For 12 crystals of space group Pmmm, the lattice parameter a, density of states near the Fermi level and formation energy were calculated with RPBE, using SIESTA. The results are given in the following table. Unlike the other columns, the mean atomic mass was derived from the formula of each crystal rather than calculated.

```
crystal,a (Å),mean atomic mass (u),DOS within 0.2 eV of the Fermi level (states/eV per atom),formation energy (eV/atom)
AlInBi2,3.44,140,0.45,0.16
TiTaPtRu,3.72,131,1.03,-0.57
ZrNbSi2,3.76,60,0.58,-0.41
ZrTaSi2,3.77,82,0.52,-0.34
ZrHfSi2,3.80,81,0.45,-0.49
ZrTiSi2,3.81,49,0.54,-0.49
Cd3TeC,3.82,95,0.27,0.50
Cd3SeC,3.88,86,0.15,0.44
MoSnO4F2,3.88,40,0.23,-1.70
Cd3CS,3.89,76,0.07,0.44
HfMoO4F2,3.92,47,0.26,-2.55
ZrMoO4F2,3.92,36,0.25,-2.57
```

The formation energy was highest for Cd3TeC, at 0.50 eV/atom, and lowest for ZrMoO4F2, at -2.57 eV/atom. In most cases, a higher mean atomic mass was accompanied by a higher formation energy. A comparison of TiTaPtRu and Cd3CS gave a contrary result: TiTaPtRu had a higher mean atomic mass (131 u, against 76 u for Cd3CS), but its formation energy was lower (-0.57 eV/atom, against 0.44 eV/atom).